# Effective hole mass and formation energy for a set of crystals of space group Amm2 that contain oxygen

The table lists the effective hole mass and formation energy of 15 crystals of space group Amm2 that contain oxygen. All values were calculated with PBE in VASP 6.6.1.

```
crystal,hole mass (mₑ),formation energy (eV/atom)
Mg2ZnCdO4,2.455,-1.90
Zn3CdO4,0.234,-1.29
NbInGe2O6,0.988,-1.73
ZrTiGe2O6,0.843,-2.24
TiPbSO2,0.262,-1.77
RbLaZrHfO6,1.473,-3.24
Ca2TiSnO6,1.528,-2.61
CsLuTi2O6,1.868,-2.88
ZrHfPb2O6,0.613,-2.54
TaSbO5,2.034,-2.03
HfTiPb2O6,0.552,-2.45
MgZn2CdO4,0.506,-1.59
Ca8Bi3SbO2,0.201,-1.55
MgZnCd2S2O2,0.439,-1.17
Sr2Zr2Se5O,0.360,-1.74
```

Crystals with a larger effective hole mass mostly have a lower formation energy. There are exceptions. Mg2ZnCdO4 is an exception. Its effective hole mass is larger than that of RbLaZrHfO6 (2.455 mₑ against 1.473 mₑ). Yet its formation energy is higher: −1.90 eV/atom against −3.24 eV/atom. For the 3 crystals that contain hafnium, the formation energy averages −2.74 eV/atom. For the remaining crystals it averages −1.88 eV/atom. The highest formation energy belongs to MgZnCd2S2O2 (−1.17 eV/atom). The lowest formation energy belongs to RbLaZrHfO6 (−3.24 eV/atom).